## On the band gap and ionisation energy of films that contain selenium

The following table holds the band gap and ionisation energy of 15 films that contain selenium. Each value was obtained from an HSE06@PBE calculation in GPAW. A separate relaxation with PBE supplied the crystal structures.

| crystal | crystal structure | film | band gap (eV) | ionisation energy (eV) |
|---|---|---|---|---|
| Mg2SeS(11-20) | R3m | 6.2 Å | 3.653 | 6.6 |
| PbSeO3(001) | P2_1/m | 19.2 Å | 4.183 | 6.6 |
| ZnBeSe2(110) | I-42d | 5.8 Å | 3.045 | 6.6 |
| Zn2SeS(10-10) | P6_3mc | 3.4 Å | 3.344 | 6.5 |
| SnSeS(110) | Imma | 13.5 Å | 1.210 | 6.4 |
| Mg6Te2SeS3(10-10) | P31m | 19.2 Å | 3.143 | 6.4 |
| MgCdSe2(10-10) | P6_3mc | 11.2 Å | 1.994 | 6.3 |
| CdSe(110) | zinc blende | 8.8 Å | 2.062 | 6.3 |
| Bi2Se3(001) | Pnma | 11.4 Å | 1.850 | 5.9 |
| Cd3TeSeS(010) | Imm2 | 11.1 Å | 1.713 | 5.9 |
| CdPbSeS(11-20) | R3m | 8.3 Å | 2.104 | 5.4 |
| NaBiSe2(001) | Fd-3m | 9.1 Å | 1.846 | 5.2 |
| PbSe(110) | rock salt | 13.1 Å | 1.396 | 5.0 |
| Pb3TeSeS(010) | Imm2 | 6.3 Å | 1.743 | 4.8 |
| Pb2SeS(110) | P4mm | 15.3 Å | 1.181 | 4.8 |

The band gap broadly follows the ionisation energy. One exception is SnSeS(110). Its ionisation energy of 6.4 eV exceeds the 5.4 eV of CdPbSeS(11-20), but its band gap (1.210 eV) is smaller than that of CdPbSeS(11-20) (2.104 eV). For the 5 crystals that contain lead, the mean ionisation energy is 5.3 eV. It is 6.2 eV for all other crystals.